Calculated values for crystals of three elements: density and mean nearest-neighbour distance

Here we turn to 9 crystals of three elements. Their density and mean nearest-neighbour distance, as listed in the table, come from calculations with AM05 performed in ABINIT. The column for mean atomic mass stands apart from the others, being derived from the formula rather than calculated.

```
crystal          structure  density (g/cm³)  mean atomic mass (u)  mean nearest-neighbour distance (Å)
KLiTe2            P6_3/mmc            3.534                 75.31                                 3.04
Rb3ScCl6             Fm-3m            2.461                 51.41                                 2.83
BaSrO2              P4/mmm            5.553                 64.24                                 2.68
Mg2TeSe                R3m            3.532                 63.80                                 2.64
Ga2BiAs              P-4m2            6.471                105.84                                 2.56
BaLiF3    cubic perovskite            5.254                 40.25                                 2.16
Hf2SiN4             spinel            9.184                 63.01                                 1.92
Al5GaN6                 R3            3.768                 24.06                                 1.89
Li2CN2              I4/mmm            1.507                 10.78                                 1.57
```

Where the mean nearest-neighbour distance is larger, the mean atomic mass is usually higher too. Counter to this trend, the mean nearest-neighbour distance of Rb3ScCl6 (2.83 Å) is larger than that of Ga2BiAs (2.56 Å), and yet the mean atomic mass of Rb3ScCl6 (51.41 u) is lower than that of Ga2BiAs (105.84 u). Despite an almost equal mean nearest-neighbour distance, 1.92 Å for Hf2SiN4 and 1.89 Å for Al5GaN6, the two crystals show a distinctly different mean atomic mass: 63.01 u and 24.06 u, respectively.